**Crystals that contain nitrogen compared by bulk modulus and formation energy**

Each row gives the calculated bulk modulus and formation energy of one of 17 crystals that contain nitrogen (SevenNet-0, SevenNet 0.13.0). Whether every crystal here can be made is not shown by such calculations, and some exist only on paper.

\begin{tabular}{lrrr}
\hline
crystal & structure & bulk modulus (GPa) & formation energy (eV/atom) \\
\hline
HfWN2 & P-3m1 & 410.6 & -0.87 \\
Sc3AlN4 & P4/mmm & 217.5 & -1.71 \\
Al2GaBSb3N & Amm2 & 53.9 & -0.04 \\
TaW2CN2 & Cm & 330.6 & -0.38 \\
HfTiCN & I-4m2 & 267.1 & -1.40 \\
GaN & zinc blende & 183.4 & -0.51 \\
YAlN2 & P4/mmm & 196.9 & -1.09 \\
TiNbCN & P3m1 & 257.7 & -0.82 \\
Sc4InN5 & R3m & 141.3 & -1.34 \\
Sc5In2N7 & C2/m & 182.3 & -1.32 \\
Y2Al2GaInN6 & P1 & 142.5 & -1.02 \\
Hf5GeN8 & Pm & 120.1 & -1.31 \\
Ta4CN & P31m & 278.1 & -0.75 \\
Hf4CN & P2/c & 161.8 & -0.99 \\
ZrHf3N4 & Pm-3m & 275.3 & -1.77 \\
TiTaNbN3 & Amm2 & 312.5 & -1.19 \\
AlBPN & P3m1 & 124.5 & -0.68 \\
\hline
\end{tabular}

No clear link between bulk modulus and formation energy appears in these values.